For 6 crystals with the Heusler structure I calculated the lattice parameter a, minimum optical phonon frequency, maximum zone-centre phonon frequency without LO shift and density with LDA, running the calculations in ABINIT. The table lists the results.

```
crystal   a (Å)  min. optical phonon at Γ (cm⁻¹)  max. phonon at Γ, no LO shift (cm⁻¹)  density (g/cm³)
NaLi2As  6.2651                           161.26                                341.99             3.02
NaLi2Sb  6.6494                           145.69                                309.38             3.58
NaLi2Bi  6.7999                           132.20                                291.78             5.19
LiAl2Pt  5.9807                           200.69                                431.71             7.95
YCu2Pb   6.5770                           110.67                                173.22             9.88
LiGa2Pt  6.0245                           140.88                                349.54            10.37
```

I find the largest lattice parameter a for NaLi2Bi (6.7999 Å) and the smallest lattice parameter a for LiAl2Pt (5.9807 Å). I see a tendency for crystals with a higher maximum zone-centre phonon frequency without LO shift to have a smaller lattice parameter a, with some exceptions. NaLi2Sb has a higher maximum zone-centre phonon frequency without LO shift than YCu2Pb (309.38 cm⁻¹ against 173.22 cm⁻¹), yet its lattice parameter a is larger (6.6494 Å against 6.5770 Å). The mean lattice parameter a comes to 6.5715 Å over the 3 crystals that contain sodium, and to 6.1941 Å over all others.